### Table of mean nearest-neighbour distance, band gap and energy above the bulk for sheets that contain selenium

Each row is one of 7 sheets that contain selenium. The columns give the mean nearest-neighbour distance, band gap and energy above the bulk. These are calculated values, obtained with HSE06+D3 in VASP.

| crystal | form | mean nearest-neighbour distance (Å) | band gap (eV) | energy above the bulk (J/m²) |
|---|---|---|---|---|
| AsSe2 | single layer | 2.36 | 2.629 | 0.2 |
| Al2Se5 | single layer | 2.40 | 2.378 | 0.2 |
| Mo2SeS3 | single layer | 2.40 | 2.225 | 0.4 |
| In2TeSe | 2 layers | 2.74 | 1.548 | 0.2 |
| HfSe2 | 4 layers | 2.66 | 1.121 | 0.2 |
| Sb2Te2Se | single layer | 2.90 | 1.016 | 0.3 |
| ZrSn3Se8 | single layer | 2.69 | 0.794 | 0.2 |

Sorting by mean nearest-neighbour distance roughly reverses the order by band gap. Crystals with a larger mean nearest-neighbour distance mostly have a smaller band gap. In2TeSe is an exception. Its mean nearest-neighbour distance is larger than that of HfSe2 (2.74 Å against 2.66 Å). Yet its band gap is larger: 1.548 eV against 1.121 eV. Among these crystals, the band gap of AsSe2 is largest, at 2.629 eV. The band gap of ZrSn3Se8 is smallest, at 0.794 eV.